# Calculated work function and density of states near the Fermi level for single layers

For 10 single layers, the table reports the work function and density of states near the Fermi level. These are calculated values: VASP was used with r2SCAN throughout. Before these calculations, all structures were relaxed with a different method, PBE.

```json
[
  {"crystal": "NbSn3S8", "work function (eV)": 5.98, "DOS within 0.2 eV of the Fermi level (states/eV per atom)": 0.355},
  {"crystal": "ZrTiMoS6", "work function (eV)": 5.93, "DOS within 0.2 eV of the Fermi level (states/eV per atom)": 0.307},
  {"crystal": "ZrTiWS6", "work function (eV)": 5.59, "DOS within 0.2 eV of the Fermi level (states/eV per atom)": 0.594},
  {"crystal": "Ga4Bi2Te3Se6", "work function (eV)": 5.58, "DOS within 0.2 eV of the Fermi level (states/eV per atom)": 0.192},
  {"crystal": "ZrTiTaS6", "work function (eV)": 5.45, "DOS within 0.2 eV of the Fermi level (states/eV per atom)": 0.439},
  {"crystal": "In2Te2S", "work function (eV)": 5.39, "DOS within 0.2 eV of the Fermi level (states/eV per atom)": 0.321},
  {"crystal": "GaSbTe3", "work function (eV)": 5.12, "DOS within 0.2 eV of the Fermi level (states/eV per atom)": 0.339},
  {"crystal": "YCBr", "work function (eV)": 4.55, "DOS within 0.2 eV of the Fermi level (states/eV per atom)": 0.259},
  {"crystal": "ReWS4", "work function (eV)": 4.45, "DOS within 0.2 eV of the Fermi level (states/eV per atom)": 0.515},
  {"crystal": "ReTeSe", "work function (eV)": 4.23, "DOS within 0.2 eV of the Fermi level (states/eV per atom)": 0.323}
]
```

In this table, the density of states near the Fermi level and the work function show no clear relation to each other. The highest density of states near the Fermi level in the table belongs to ZrTiWS6, at 0.594 states/eV per atom. The lowest belongs to Ga4Bi2Te3Se6, at 0.192 states/eV per atom.